Calculated minimum direct gaps of crystals of space group P3m1

We calculated the minimum direct gaps of 10 crystals of space group P3m1 with HSEsol. The runs were done in VASP. The table shows the results. All structures had been relaxed with PBEsol first. That is a different method from the one used here. The column for mean atomic mass follows directly from each formula.

| crystal | mean atomic mass (u) | minimum direct gap (eV) |
|---|---|---|
| Si3GeC4 | 25.62 | 4.266 |
| Si3SnC4 | 31.38 | 3.518 |
| Si3PbC4 | 42.44 | 2.104 |
| ScCuS2 | 43.16 | 2.634 |
| AlBAs2 | 46.91 | 1.118 |
| AlIn2AsP2 | 65.58 | 1.436 |
| BeCdTeSe | 82.00 | 1.147 |
| Mg2HgTe2Se | 97.23 | 1.331 |
| Cd3TeSe2 | 103.80 | 0.875 |
| MgZn2Cd3Te6 | 104.82 | 1.639 |

The minimum direct gap is largest for Si3GeC4 (4.266 eV) and smallest for Cd3TeSe2 (0.875 eV). Crystals with a higher mean atomic mass mostly have a smaller minimum direct gap.

Compare MgZn2Cd3Te6 and AlBAs2. MgZn2Cd3Te6 has a higher mean atomic mass, 104.82 u against 46.91 u. Yet its minimum direct gap is larger, 1.639 eV against 1.118 eV. Split the table into the 3 crystals that contain silicon and the rest. The mean minimum direct gap is 3.296 eV for the first group and 1.454 eV for the second. Consider Si3GeC4 4.266 eV, Si3SnC4 3.518 eV, Si3PbC4 2.104 eV. One element goes down a group from each crystal to the next. The minimum direct gap falls every time.